The table lists density of states near the Fermi level and maximum atomic spin moment for 11 films that contain nickel. We compute all values with WC in FLEUR MaX-R8.1. Before these calculations, another method, PBEsol, relaxes the crystal structures.

```
crystal        crystal structure                     film  DOS within 0.2 eV of the Fermi level (states/eV per atom)  max. spin moment of an atom (μB)
Ni3AuPd(100)                   –   7 Å, Au at the surface                                                       1.63                             0.759
Ni2AgAu(110)                   –   8 Å, Au at the surface                                                       1.41                             0.467
Fe3Ni(010)                  Cmmm                    3.9 Å                                                       1.21                             2.744
FeCo2Ni(110)              P4/mmm                    6.9 Å                                                       1.20                             2.897
NiCu(110)                 P4/mmm                    7.0 Å                                                       1.13                             0.718
MnFe2Ni3(001)               P2/m                   12.2 Å                                                       1.08                             2.817
FeNi2(110)                I4/mmm                    8.7 Å                                                       0.97                             2.961
FeNi(110)                 P4/mmm                   10.5 Å                                                       0.88                             2.917
FeNi3(111)            Cu3Au type                    8.1 Å                                                       0.83                             2.891
Fe2NiCu3(010)                  –  11 Å, Fe at the surface                                                       0.83                             2.779
MnNi2Sb(110)             Heusler                    8.4 Å                                                       0.65                             3.765
```

For the maximum atomic spin moment, MnNi2Sb(110) leads the table with 3.765 μB, and Ni2AgAu(110) comes last with 0.467 μB. We see a general tendency for a larger maximum atomic spin moment to go with a lower density of states near the Fermi level. Compare FeCo2Ni(110) with Fe2NiCu3(010): the maximum atomic spin moment of FeCo2Ni(110) is larger (2.897 μB against 2.779 μB), and still its density of states near the Fermi level is higher, at 1.20 states/eV per atom against 0.83 states/eV per atom.